## Young's modulus and Poisson's ratio of crystals of two elements

The table contains 10 crystals of two elements. For each crystal it shows the Young's modulus and Poisson's ratio, calculated with RPBE in VASP.

| crystal | structure | Young's modulus (GPa) | Poisson's ratio |
|---|---|---|---|
| GaP | zinc blende | 120.82 | 0.2152 |
| ZnCu | CsCl type | 83.15 | 0.3627 |
| SnTe | rock salt | 62.82 | 0.2150 |
| SnO2 | rutile | 207.08 | 0.2792 |
| CrN | rock salt | 292.51 | 0.2638 |
| WN2 | P-6m2 | 553.37 | 0.2349 |
| InP | zinc blende | 77.33 | 0.2623 |
| AlN | rock salt | 482.50 | 0.1686 |
| PbS | rock salt | 72.96 | 0.2525 |
| NbAs | I4_1md | 213.55 | 0.2685 |

Among these crystals, the Poisson's ratio ranges from 0.1686 for AlN to 0.3627 for ZnCu. The Young's modulus does not follow the Poisson's ratio in any clear way for these crystals. For CrN and InP, the Poisson's ratio is 0.2638 and 0.2623, respectively, which is nearly the same. The Young's modulus is 292.51 GPa and 77.33 GPa, which is clearly different.